The table lists the effective hole mass, effective electron mass and band gap of 6 crystals that contain antimony, calculated at the PBEsol level with Elk 10.4.9. The crystal structures were relaxed beforehand with r2SCAN. Unlike the other columns, the mean atomic mass is determined by the formula alone and not by the calculations.

```
crystal                hole mass (mₑ)  mean atomic mass (u)  electron mass (mₑ)  band gap (eV)
TiIrSb (half-Heusler)           0.565                   121                0.64          0.811
ZrIrSb (half-Heusler)           0.349                   135                0.41          1.398
GaBSbAs (R3m)                   0.142                    69                0.30          0.616
HfIrSb (half-Heusler)           0.281                   164                0.18          0.915
Al2SbAs (R3m)                   0.188                    63                0.09          0.406
InAlSb2 (P3m1)                  0.068                    96                0.03          0.304
```

Of all entries, TiIrSb shows the largest effective hole mass, 0.565 mₑ, whereas the effective hole mass of InAlSb2, 0.068 mₑ, is the smallest. The effective electron mass generally follows the effective hole mass, being larger in crystals whose effective hole mass is larger. One departure from the trend concerns HfIrSb and GaBSbAs: the effective hole mass of HfIrSb is larger (0.281 mₑ versus 0.142 mₑ), yet its effective electron mass (0.18 mₑ) is smaller than that of GaBSbAs (0.30 mₑ). In the series TiIrSb 0.565 mₑ, ZrIrSb 0.349 mₑ, HfIrSb 0.281 mₑ, where a single element is replaced by the next member of its group, the effective hole mass decreases at every step. The mean effective hole mass is 0.398 mₑ for the 3 crystals that contain iridium and 0.133 mₑ for all others. With PBEsol, calculated band gaps typically fall below those obtained experimentally.